The bulk modulus and shear modulus of 20 crystals of space group Pm appear in the table that follows. They come from calculations with PET-OMat-S, carried out in UPET. The mean atomic mass listed here is fixed by the formula and is not part of the computed data.

| crystal | bulk modulus (GPa) | mean atomic mass (u) | shear modulus (GPa) |
|---|---|---|---|
| PdPt7Se8 | 113 | 131 | 32.4 |
| CoPt3SiGe3 | 152 | 111 | 58.6 |
| Ge12SnPb3 | 47 | 101 | 26.7 |
| HfNiIr2Si4 | 165 | 92 | 38.9 |
| Pd3PtSi2Ge2 | 139 | 89 | 48.0 |
| Ta4NbMo3C6 | 271 | 84 | 124.9 |
| Ta2NbMoC3 | 265 | 84 | 115.4 |
| NiPtRu6Si4 | 237 | 81 | 90.2 |
| Al3Ga3Sb4As2 | 50 | 77 | 30.5 |
| Ni2Pd2PtSi3 | 146 | 76 | 34.0 |
| Ni5Pt3Si7Ge | 163 | 72 | 61.7 |
| Co2PtRuSi4 | 188 | 66 | 93.3 |
| Ni2IrRuSi4 | 174 | 65 | 75.8 |
| Al4GaIn3 | 47 | 65 | 8.2 |
| Ti2IrRuSi4 | 171 | 63 | 50.4 |
| Zr3MoSi4 | 152 | 60 | 91.6 |
| CoNi5Cu2 | 187 | 60 | 82.2 |
| Ni2SiGe | 148 | 55 | 53.8 |
| YAlGa2N4 | 145 | 39 | 66.2 |
| Sc4AlInN6 | 193 | 34 | 123.5 |

The highest shear modulus in the table belongs to Ta4NbMo3C6, at 124.9 GPa, and the lowest to Al4GaIn3, at 8.2 GPa. As a general tendency, where the shear modulus is higher, the bulk modulus is higher too. This does not hold for every pair. Although the shear modulus of YAlGa2N4 (66.2 GPa) is higher than that of HfNiIr2Si4 (38.9 GPa), the bulk modulus of YAlGa2N4 is lower: 145 GPa against 165 GPa. Likewise, Zr3MoSi4 has a higher shear modulus than Ti2IrRuSi4 (91.6 GPa and 50.4 GPa respectively), while its bulk modulus is lower (152 GPa and 171 GPa). Splitting the table, the mean shear modulus is 110.6 GPa for the 3 crystals that contain molybdenum and 57.3 GPa for the remaining ones.